## Results for crystals that contain iodine: calculated formation energy and net spin moment per atom

Calculations with PBE in VASP 6.6.1 provided the formation energy and net spin moment per atom of 16 crystals that contain iodine, which are presented in the following table. The mean atomic mass requires no calculation of the kind reported here, since it is fixed by the chemical formula.

```
crystal            formation energy (eV/atom)  mean atomic mass (u)  net moment per atom (μB)
MnHI (P6_3/mmc)                         -0.01                    61                     1.658
CrHI (P6_3/mmc)                          0.05                    60                     1.333
VHI (P6_3/mmc)                           0.12                    60                     1.000
CaMnI2F2 (R-3m)                         -1.63                    64                     0.833
CrCuAsI (R3m)                            0.10                    79                     0.750
MnTl2CoI6 (P-3m1)                       -0.46                   128                     0.734
V2SeI2O (P4mm)                          -0.93                    75                     0.533
Co2SeI2O (P4mm)                         -0.28                    78                     0.298
Co2CuP2I2 (F-43m)                       -0.03                    71                     0.142
Cr2PI (Pmn2_1)                           0.00                    65                     0.003
Cr2PI (Amm2)                             0.00                    65                     0.001
Fe2PI (R-3m)                             0.03                    67                     0.000
Mn2BiI (P-6m2)                           0.20                   111                     0.000
Mn2PI (R-3m)                            -0.23                    67                     0.000
MgVPI (P4/mmm)                          -0.07                    58                     0.000
MnZnPI (Cm)                             -0.16                    70                     0.000
```

For the crystals listed, mean atomic mass and net spin moment per atom appear to be unrelated, at least in any clear way. Taking separately the 3 crystals that contain hydrogen, one finds a mean net spin moment per atom of 1.330 μB for them and of 0.253 μB for the rest. Although CaMnI2F2 and Cr2PI (Pmn2_1) are close in mean atomic mass, at 64 u and 65 u, their net spin moment per atom differs markedly, being 0.833 μB and 0.003 μB respectively.

Calculations of this type leave open whether all of these crystals can be made. Several of them exist only on paper.